We calculated the distance to the site's neighbours and substitution energy of 18 germanium-doped crystals. The calculations used PBE+D3(BJ) and were run in the unnamed plane-wave code.

| crystal | crystal structure | defect | mean distance to neighbours (Å) | substitution energy (eV) |
|---|---|---|---|---|
| BiSbTe2Se | Cm | Ge-doped, cell of 30 atoms | 2.9608 | 0.5 |
| Al8Se5S3 | Pm | Ge-doped, cell of 32 atoms | 2.4956 | 1.6 |
| SbI3 | R-3 | Ge-doped, −0.5% biaxial strain in the (0001) plane, cell of 32 atoms | 2.9094 | 0.7 |
| GaIn2Se3 | P1 | Ge-doped, cell of 36 atoms | 2.5978 | 1.4 |
| Al4TeSeS2 | P3m1 | Ge-doped, cell of 32 atoms | 2.5996 | 0.9 |
| Al3Tl3TeSe5 | Cm | Ge-doped, cell of 36 atoms | 2.7101 | 1.3 |
| As2Te3 | C2/m | Ge-doped, cell of 30 atoms | 2.8863 | 0.1 |
| Ga8Se7S | Cm | Ge-doped, cell of 32 atoms | 2.5026 | 1.6 |
| InSe | R3m | Ge-doped, cell of 28 atoms | 2.6323 | 1.3 |
| GaS | R-3m | Ge-doped, +2.4% biaxial strain in the (0001) plane, cell of 28 atoms | 2.4801 | 1.8 |
| AsPO4 | Pnma | Ge-doped, cell of 48 atoms | 1.7673 | 4.4 |
| AlGaIn2Se3S | P3m1 | Ge-doped, cell of 32 atoms | 2.5886 | 1.6 |
| GaIn3Te2Se2 | P3m1 | Ge-doped, cell of 32 atoms | 2.7406 | 1.0 |
| As | Cmce | Ge-doped, cell of 24 atoms | 2.5280 | 0.4 |
| Ga2In2Se3S | P3m1 | Ge-doped, +1% biaxial strain in the (0001) plane, cell of 32 atoms | 2.6021 | 1.3 |
| Al4Se3S | P3m1 | Ge-doped, cell of 32 atoms | 2.4981 | 1.5 |
| Ga4Te2SeS | P3m1 | Ge-doped, cell of 32 atoms | 2.6182 | 1.1 |
| SbAs7 | Pm | Ge-doped, cell of 32 atoms | 2.5664 | 0.0 |

The distance to the site's neighbours is largest for Ge-doped BiSbTe2Se (2.9608 Å) and smallest for Ge-doped AsPO4 (1.7673 Å). In general, a larger distance to the site's neighbours goes with a lower substitution energy. Ge-doped Al3Tl3TeSe5 and Ge-doped As break the tendency. With 2.7101 Å, Ge-doped Al3Tl3TeSe5 has a larger distance to the site's neighbours than Ge-doped As, which has 2.5280 Å. Yet the substitution energy of Ge-doped Al3Tl3TeSe5, 1.3 eV, is higher than that of Ge-doped As, 0.4 eV. The mean distance to the site's neighbours is 2.8122 Å for the 3 crystals that contain antimony, and 2.5498 Å for the others.

The defects are neutral. Their energies are for atoms exchanged with the pure elements.